Table of mean nearest-neighbour distance, ionisation energy, minimum direct gap and surface energy for films that contain indium

The mean nearest-neighbour distance, ionisation energy, minimum direct gap and surface energy in this table belong to 16 films that contain indium and result from calculations with PBEsol in the unnamed plane-wave code.

```
crystal           crystal structure    film  mean nearest-neighbour distance (Å)  ionisation energy (eV)  minimum direct gap (eV)  surface energy (J/m²)
La2ScInO6(010)               P2_1/c   8.8 Å                                 2.12                     5.7                      2.8                   1.12
In3AsP2(100)                   Imm2   4.2 Å                                 2.51                     5.3                      1.7                   0.53
AlInP2(010)                  Pmc2_1  13.8 Å                                 2.41                     5.4                      1.7                   0.68
In4As2PN(11-20)                 R3m   4.1 Å                                 2.37                     5.4                      1.6                   0.38
ScInN2(010)                      Cm   7.1 Å                                 2.05                     4.6                      1.3                   1.53
Mg2InCuS4(100)                I-42m  14.0 Å                                 2.36                     5.0                      1.3                   1.14
GaInP2(110)                  Pmn2_1   7.1 Å                                 2.41                     4.4                      1.1                   1.00
Ga2In3As5(100)                 Imm2   8.4 Å                                 2.51                     5.0                      1.0                   0.57
InTlS2(100)                  I4/mcm  11.6 Å                                 2.68                     5.8                      0.9                   0.20
GaInAs2(11-20)                 P3m1  10.3 Å                                 2.49                     5.0                      0.9                   0.48
Al2In2P3N(11-20)               P3m1   9.6 Å                                 2.26                     5.3                      0.8                   0.68
AlIn2Cu3O6(100)                C2/m  10.1 Å                                 1.88                     5.0                      0.8                   1.24
ScIn2Cu3O6(010)                C2/m   9.8 Å                                 1.88                     4.5                      0.7                   0.95
GaInAsP(010)                     Cm   6.1 Å                                 2.43                     5.1                      0.6                   0.70
In2SbAs(110)                  I-42d  11.2 Å                                 2.67                     4.7                      0.6                   0.50
InN(10-10)                 wurtzite  15.3 Å                                 2.12                     5.2                      0.2                   1.37
```

You can see a tendency for the mean nearest-neighbour distance to be smaller where the surface energy is higher. Compare Ga2In3As5(100) and In4As2PN(11-20): the surface energy is 0.57 J/m² for Ga2In3As5(100) and 0.38 J/m² for In4As2PN(11-20), while the mean nearest-neighbour distance is 2.51 Å and 2.37 Å. So Ga2In3As5(100) has the higher surface energy but a larger mean nearest-neighbour distance. You find a further exception in GaInP2(110) and Al2In2P3N(11-20). Although GaInP2(110) has the higher surface energy, 1.00 J/m² compared with 0.68 J/m² for Al2In2P3N(11-20), its mean nearest-neighbour distance of 2.41 Å is larger than the 2.26 Å of Al2In2P3N(11-20). The mean surface energy is 1.20 J/m² for the 3 crystals that contain scandium and 0.73 J/m² for the rest.